Calculated band gap and maximum zone-centre phonon frequency without LO shift for crystals that contain potassium

The table holds calculated band gap and maximum zone-centre phonon frequency without LO shift. It covers 10 crystals that contain potassium. The calculations used PBEsol in VASP. The mean atomic mass is not a calculated result. It follows from the formula.

| crystal | mean atomic mass (u) | band gap (eV) | max. phonon at Γ, no LO shift (cm⁻¹) |
|---|---|---|---|
| K2ZnCdBi2 (P-6m2) | 112 | 0.00 | 163.03 |
| KCdSb (P4/nmm) | 91 | 0.00 | 143.86 |
| KAlTe2 (I4/mcm) | 80 | 1.61 | 335.80 |
| KTlO2 (R-3m) | 69 | 0.94 | 415.13 |
| K3AuO (Pm-3m) | 66 | 0.48 | 240.65 |
| KLaHf2O6 (Fm-3m) | 63 | 2.81 | 882.37 |
| KLaZr2O6 (Pmm2) | 46 | 3.21 | 747.08 |
| KIO3 (P2_1/m) | 43 | 3.00 | 773.27 |
| KMg2InS4 (I-42m) | 41 | 2.29 | 334.54 |
| KPH2SeO3 (Cm) | 25 | 3.86 | 2295.59 |

KPH2SeO3 has the highest maximum zone-centre phonon frequency without LO shift in the table, 2295.59 cm⁻¹. KCdSb has the lowest maximum zone-centre phonon frequency without LO shift, 143.86 cm⁻¹. In most cases a higher maximum zone-centre phonon frequency without LO shift goes with a larger band gap. This is a tendency, not a law. Not every pair fits. For KTlO2 the maximum zone-centre phonon frequency without LO shift is 415.13 cm⁻¹ and the band gap is 0.94 eV. For KMg2InS4 they are 334.54 cm⁻¹ and 2.29 eV. The band gap of KTlO2 is smaller, although its maximum zone-centre phonon frequency without LO shift is higher. Crystals that contain oxygen: 6 entries, mean maximum zone-centre phonon frequency without LO shift 892.35 cm⁻¹. All others: mean maximum zone-centre phonon frequency without LO shift 244.31 cm⁻¹.

With PBEsol, band gaps usually come out too small.